## Crystals that contain rhodium compared by Fermi velocity and maximum atomic spin moment

Calculations with r2SCAN in the unnamed plane-wave code gave the Fermi velocity and maximum atomic spin moment of the 11 crystals that contain rhodium in this table.

```
crystal,structure,mean Fermi velocity (×10⁵ m/s),max. spin moment of an atom (μB)
VRh,CsCl type,3.324,1.58
Al2CoRh,C2/m,4.404,1.32
MnGaNiRh,Pmmm,4.902,3.92
Cu2PtRh,P4/mmm,3.155,0.94
Co3Rh,Cu3Au type,4.335,2.09
MnCoRhGe,F-43m,6.577,3.61
CuAgRhRu,F-43m,3.706,1.96
MnAlNiRh,Pmmm,5.082,3.85
MnInNiRh,Pmmm,5.330,4.10
MnRhSb,half-Heusler,5.755,4.03
MnRh2Ge,Heusler,5.640,3.87
```

MnInNiRh has the largest maximum atomic spin moment in the table, 4.10 μB. Cu2PtRh has the smallest maximum atomic spin moment, 0.94 μB. Crystals with a larger maximum atomic spin moment mostly have a higher Fermi velocity. The tendency does not hold for MnGaNiRh against MnCoRhGe. With a maximum atomic spin moment of 3.92 μB against 3.61 μB, MnGaNiRh still has a Fermi velocity of 4.902 ×10⁵ m/s, which is lower than the 6.577 ×10⁵ m/s of MnCoRhGe. The maximum atomic spin moment grows at every step along MnAlNiRh 3.85 μB, MnGaNiRh 3.92 μB, MnInNiRh 4.10 μB, where one element moves down its group.